For 7 gold vacancies, the table gives the outward shift of the neighbours and defect formation energy as we calculate them with PBEsol, using VASP 6.6.1.

| crystal | crystal structure | defect | mean outward shift of neighbours (Å) | defect formation energy (eV) |
|---|---|---|---|---|
| In3Au2Sn | R3m | Au vacancy (next to 7 In and 1 Sn), cell of 23 atoms | -0.128 | 1.1 |
| AuPt | R-3m | Au vacancy, cell of 31 atoms | -0.057 | 0.8 |
| Au | fcc | Au vacancy, cell of 26 atoms | -0.050 | 0.4 |
| NaAuO2 | Cmcm | Au vacancy, cell of 31 atoms | 0.184 | 3.0 |
| Na2Au | I4/mcm | Au vacancy, cell of 23 atoms | 0.005 | 0.4 |
| AuPt3 | C2/c | Au vacancy, cell of 31 atoms | -0.069 | 1.1 |
| RbAuSe | Cmcm | Au vacancy, +1.5% biaxial strain in the (001) plane, cell of 23 atoms | 0.143 | 1.0 |

The defect formation energy does not follow the outward shift of the neighbours in any clear way in this set. Of all entries, the Au vacancy in NaAuO2 shows the largest outward shift of the neighbours (0.184 Å) and the Au vacancy in In3Au2Sn the smallest outward shift of the neighbours (-0.128 Å).